## Rhodium-doped crystals: distance to the site's neighbours and substitution energy

Listed are 6 rhodium-doped crystals. For each, distance to the site's neighbours and substitution energy were calculated with r2SCAN+D3(BJ), using the unnamed plane-wave code.

```
crystal  crystal structure                      defect  mean distance to neighbours (Å)  substitution energy (eV)
VPt3S8               P-3m1  Rh-doped, cell of 36 atoms                            2.356                     -0.03
WS2               P6_3/mmc  Rh-doped, cell of 24 atoms                            2.431                      3.99
HfS2             CdI2 type  Rh-doped, cell of 27 atoms                            2.440                      5.10
SnSe2            CdI2 type  Rh-doped, cell of 27 atoms                            2.508                      0.07
GaSb           zinc blende  Rh-doped, cell of 32 atoms                            2.553                      1.39
RuSi                 P2_13  Rh-doped, cell of 32 atoms                            2.683                     -0.02
```

Across the listed crystals, substitution energy and distance to the site's neighbours vary without a clear connection.

The defects are neutral. Their energies refer to atoms exchanged with the pure elements.